The values of maximum atomic spin moment and density of states near the Fermi level in the table come from PBE calculations in CP2K on 6 point defects in crystals that contain copper.

| crystal | crystal structure | defect | max. spin moment of an atom (μB) | DOS within 0.4 eV of the Fermi level (states/eV per atom) |
|---|---|---|---|---|
| Ni4CuAgSn2 | R-3m | 25% Mn | 4.01 | 0.618 |
| MnCuAs | Pnma | Cu-on-As antisite, cell of 24 atoms | 4.06 | 0.541 |
| Al4CuRu | P4/nmm | Mn-doped, cell of 24 atoms | 2.97 | 0.491 |
| Cr2CuS4 | spinel | Cr vacancy, cell of 27 atoms | 3.10 | 0.448 |
| Cr2CuSe4 | spinel | Al-doped, cell of 28 atoms | 3.37 | 0.240 |
| Al5CuWMo | P4/mmm | Mn-doped, cell of 32 atoms | 2.24 | 0.221 |

Where the maximum atomic spin moment is larger, the density of states near the Fermi level is usually higher too. Al-doped Cr2CuSe4 and Mn-doped Al4CuRu run against this tendency: Al-doped Cr2CuSe4 has the larger maximum atomic spin moment of the two (3.37 μB against 2.97 μB), yet its density of states near the Fermi level, 0.240 states/eV per atom, is lower than that of Mn-doped Al4CuRu, 0.491 states/eV per atom. The maximum atomic spin moment reaches its maximum for the Cu-on-As antisite in MnCuAs (4.06 μB) and its minimum for Mn-doped Al5CuWMo (2.24 μB).